For 6 crystals of space group Pmn2_1, the lattice parameter a, density and Debye temperature come from calculations with GFN1-xTB in tblite. The table collects them.

| crystal | a (Å) | density (g/cm³) | elastic Debye temperature (K) |
|---|---|---|---|
| B2PN | 2.9039 | 3.14 | 1228 |
| GaAlP2 | 3.9611 | 3.00 | 412 |
| Al2AsP | 3.9295 | 3.09 | 391 |
| GaAlAs2 | 4.0038 | 4.49 | 298 |
| Ge7Sn | 4.1505 | 5.17 | 266 |
| In3AsP2 | 4.2406 | 4.93 | 230 |

Crystals with a higher Debye temperature mostly have a smaller lattice parameter a. Compare GaAlP2 with Al2AsP. The Debye temperature is 412 K for GaAlP2 and 391 K for Al2AsP. The lattice parameter a is 3.9611 Å for GaAlP2 and 3.9295 Å for Al2AsP, so it is larger for the crystal with the higher Debye temperature. The mean Debye temperature is 306 K for the 3 crystals that contain arsenic, and 635 K for the others. The Debye temperature is highest for B2PN (1228 K) and lowest for In3AsP2 (230 K).